The table lists formation energy and mean nearest-neighbour distance for 8 crystals of space group C2/m, all calculated with r2SCAN in VASP.

| crystal | formation energy (eV/atom) | mean nearest-neighbour distance (Å) |
|---|---|---|
| GeSn4PbSe6 | -0.3997 | 2.895 |
| Cd4PbS5 | -0.7014 | 2.716 |
| W2MoSi4Ge2 | -0.2051 | 2.595 |
| Co2NiPtSi8 | -0.4294 | 2.301 |
| ZrHfN2 | -1.9962 | 2.244 |
| Zr3Ti2N5 | -1.9354 | 2.175 |
| YAl5N6 | -1.3984 | 2.033 |
| GeO2 | -1.8160 | 1.889 |

Crystals with a larger mean nearest-neighbour distance mostly have a higher formation energy as well, though not without exceptions. ZrHfN2 runs against this: its mean nearest-neighbour distance is larger than that of YAl5N6 (2.244 Å against 2.033 Å), yet its formation energy, -1.9962 eV/atom, is lower than the -1.3984 eV/atom of YAl5N6. On average, the formation energy is -1.7767 eV/atom for the 3 crystals that contain nitrogen and -0.7103 eV/atom for the others. The formation energy is highest for W2MoSi4Ge2 (-0.2051 eV/atom) and lowest for ZrHfN2 (-1.9962 eV/atom).